## Calculated density of states near the Fermi level and net spin moment per atom of films with (001) faces

Below are the density of states near the Fermi level and net spin moment per atom of 8 films with (001) faces. They were calculated with PBEsol. The program was GPAW 26.7.0.

\begin{tabular}{lrrrr}
\hline
crystal & crystal structure & film & DOS within 0.2 eV of the Fermi level (states/eV per atom) & net moment per atom (μB) \\
\hline
FeB4(001) & Pnnm & 9.0 Å & 0.26 & 0.1 \\
MnGaFeAs(001) & P2\_1 & 4.7 Å & 0.57 & 1.2 \\
MnNi2Se3(001) & – & 8 Å, Ni at the surface & 0.73 & 0.6 \\
MnCo2O3(001) & – & 12 Å, Mn at the surface & 1.17 & 1.7 \\
Fe(001) & bcc & 12.5 Å & 1.20 & 2.3 \\
CoPd(001) & – & 9 Å, Pd at the surface & 1.27 & 1.1 \\
Co2Cu3(001) & Immm & 6.3 Å & 1.41 & 0.7 \\
FeRu(001) & Fd-3m & 5.5 Å & 1.64 & 1.1 \\
\hline
\end{tabular}

No clear link between the net spin moment per atom and the density of states near the Fermi level appears in this table. The largest net spin moment per atom belongs to Fe(001). The smallest net spin moment per atom belongs to FeB4(001).